**Shear modulus, elastic constant C44, minimum optical phonon frequency and Debye temperature of crystals that contain gold**

For 10 crystals that contain gold we have calculated the shear modulus, elastic constant C44, minimum optical phonon frequency and Debye temperature with EAM, using LAMMPS, and the results are collected in the following table.

| crystal | shear modulus (GPa) | C44 (GPa) | min. optical phonon at Γ (cm⁻¹) | elastic Debye temperature (K) |
|---|---|---|---|---|
| Cu2AgAu (P4/mmm) | 28 | 61.7 | 92 | 208.73 |
| AgAu3 (Cu3Au type) | 32 | 48.7 | 84 | 179.84 |
| Au7Pt (Fm-3m) | 28 | 42.9 | 46 | 159.19 |
| AuPd (P4/mmm) | 38 | 56.1 | 108 | 206.67 |
| AuPd4 (R-3m) | 42 | 37.4 | 42 | 240.00 |
| Co3Au (Cu3Au type) | 53 | 80.6 | 137 | 299.38 |
| NiAu7 (Fm-3m) | 33 | 50.3 | 42 | 179.74 |
| Fe3Au (Cu3Au type) | 41 | 68.1 | 125 | 266.69 |
| FeAuPd6 (P4/mmm) | 49 | 71.1 | 87 | 269.59 |
| Ni3Au (R-3m) | 41 | 39.2 | 55 | 262.35 |

On the whole, crystals with a higher Debye temperature also tend to have a higher shear modulus, although the trend is not without exceptions. Cu2AgAu is one case that doesn't fit. Its Debye temperature of 208.73 K is higher than the 179.74 K of NiAu7. Its shear modulus of 28 GPa is lower than the 33 GPa of NiAu7. Of the crystals in the table, Co3Au has the highest Debye temperature, 299.38 K, and Au7Pt the lowest, 159.19 K.